The table lists shear modulus, Poisson's ratio and longitudinal speed of sound for 13 crystals that contain manganese. I calculated every value with MACE-MPA-0, running MACE.

```
crystal     structure  shear modulus (GPa)  Poisson's ratio  longitudinal speed of sound (km/s)
Mn3CdSe4         P3m1                   13            0.356                               3.660
Li3LaMn2       P6/mmm                   17            0.295                               3.799
MnCdS2           R-3m                   26            0.339                               4.667
MnSnN2           C2/m                   40            0.355                               5.024
Mn2CdSnO6          R3                   47            0.365                               6.049
MnNiPdPt         Pmmm                   73            0.315                               4.683
Mn6ZnHgCN        P4mm                   76            0.261                               5.256
MnNi2Pt          C2/m                   79            0.299                               4.840
MnFePd3Pt3       P2/m                   79            0.320                               4.632
Mn2Fe3Ni5        P2/m                   83            0.271                               5.669
MnNi6Sn        P4/mmm                   86            0.293                               5.702
Mn2ZnFeC       P4/mmm                   88            0.265                               6.273
Sr2MnAlO5F       Pmmm                   96            0.208                               7.124
```

Crystals with a higher longitudinal speed of sound mostly have a higher shear modulus as well, though not in every case. Compare MnSnN2 with MnFePd3Pt3. The longitudinal speed of sound of MnSnN2 is higher (5.024 km/s against 4.632 km/s), and still its shear modulus of 40 GPa is lower than that of MnFePd3Pt3, which is 79 GPa. Likewise, Mn2CdSnO6 has a higher longitudinal speed of sound than MnNi2Pt, 6.049 km/s against 4.840 km/s, but a lower shear modulus, 47 GPa against 79 GPa. Looking at longitudinal speed of sound, Sr2MnAlO5F comes out highest at 7.124 km/s and Mn3CdSe4 lowest at 3.660 km/s. With 4.667 km/s for MnCdS2 and 4.632 km/s for MnFePd3Pt3, the longitudinal speed of sound is close, but the shear modulus comes out at 26 GPa and 79 GPa respectively.